Listed here are 13 crystals of four elements together with their Debye temperature, Poisson's ratio and Young's modulus. The calculations used PET-OMAD-S as implemented in UPET.

```
crystal      structure  elastic Debye temperature (K)  Poisson's ratio  Young's modulus (GPa)
Ga3InTl4Se8      P-42m                          159.3             0.29                   37.0
Sr2BIN2           R-3m                          199.9             0.38                   32.5
Nb2VCN2           P3m1                          585.8             0.33                  291.2
TiTaSiC3        C222_1                          466.0             0.34                  182.6
Hf2WMoSi8         Cmm2                          464.3             0.25                  241.2
Ga2InBi2As          Cm                          177.2             0.31                   49.2
TaNbVN3           P3m1                          692.7             0.23                  510.9
ScZrBC2           Cmcm                          616.8             0.28                  222.0
Ti5NbAl2C4        P3m1                          692.9             0.20                  276.4
HfSiGeN4            Pm                          430.7             0.36                  152.4
Sc2Al3Ga3N8         Pm                          612.8             0.31                  199.4
Si3SnPbC3           Pm                          294.7             0.36                   78.4
Sc4AlInN6         Pmmm                          755.2             0.23                  326.1
```

Of all entries, Sr2BIN2 has the highest Poisson's ratio (0.38) and Ti5NbAl2C4 the lowest (0.20). As a rule, the entries with a higher Poisson's ratio are those with a lower Young's modulus. The trend does not hold for TiTaSiC3 and Ga3InTl4Se8. Although the Poisson's ratio of TiTaSiC3 is higher (0.34 versus 0.29), its Young's modulus is higher (182.6 GPa versus 37.0 GPa). The mean Poisson's ratio is 0.25 among the 3 crystals that contain aluminium and 0.31 among the others.